I computed bulk modulus, static permittivity and mean nearest-neighbour distance for 7 crystals that contain lutetium with PBEsol, using VASP. The results are in the table.

```
crystal,structure,bulk modulus (GPa),static relative permittivity,mean nearest-neighbour distance (Å)
LuBO3,R-3c,155.50,12.7,1.5533
Lu2TaNbSi4O16,P-4m2,223.44,13.0,1.7138
LuTaO4,I4_1/amd,149.93,15.7,1.9055
LuAl2InO6,R3,171.21,14.4,1.9339
LuYO3,R3c,157.41,15.2,2.1729
LuYO3,R32,154.00,15.4,2.2003
LaLuO3,P6_3/mmc,139.95,18.6,2.2140
```

The mean nearest-neighbour distance and the static permittivity tend to rise together in this table. LuYO3 (R3c) and LuTaO4 go against this. LuYO3 (R3c) has the larger mean nearest-neighbour distance (2.1729 Å against 1.9055 Å), yet its static permittivity is lower: 15.2 against 15.7. The mean nearest-neighbour distance is largest for LaLuO3, with 2.2140 Å, and smallest for LuBO3, with 1.5533 Å.